### Crystals that contain phosphorus: transverse speed of sound, Young's modulus, Poisson's ratio and bulk modulus

The table below lists the transverse speed of sound, Young's modulus, Poisson's ratio and bulk modulus of 8 crystals that contain phosphorus. I calculated all values with PET-OMat-S in UPET 0.3.1.

| crystal | transverse speed of sound (km/s) | Young's modulus (GPa) | Poisson's ratio | bulk modulus (GPa) |
|---|---|---|---|---|
| Al3GaB2P6 (P31m) | 4.68 | 153.16 | 0.24 | 96.4 |
| Nb2AsP (Cm) | 3.69 | 244.65 | 0.26 | 172.0 |
| Al2GaAsP2 (Cm) | 3.65 | 110.33 | 0.25 | 73.4 |
| Ta2NbCrP4 (Pmm2) | 3.50 | 266.17 | 0.26 | 184.7 |
| TaNbP8 (P4/mmm) | 3.45 | 153.18 | 0.26 | 107.4 |
| FeP (I4/mmm) | 2.50 | 104.84 | 0.42 | 205.7 |
| AlGa2AuP4 (Pm) | 2.38 | 72.69 | 0.34 | 76.8 |
| Hf3Ru3BiP2 (P-6) | 2.28 | 167.20 | 0.33 | 160.6 |

The highest Poisson's ratio in the table belongs to FeP (0.42), the lowest to Al3GaB2P6 (0.24). I see a tendency for Poisson's ratio and transverse speed of sound to move in opposite directions, with some exceptions. There are exceptions, such as FeP and Hf3Ru3BiP2: FeP has the higher Poisson's ratio (0.42 against 0.33), yet its transverse speed of sound is higher (2.50 km/s against 2.28 km/s).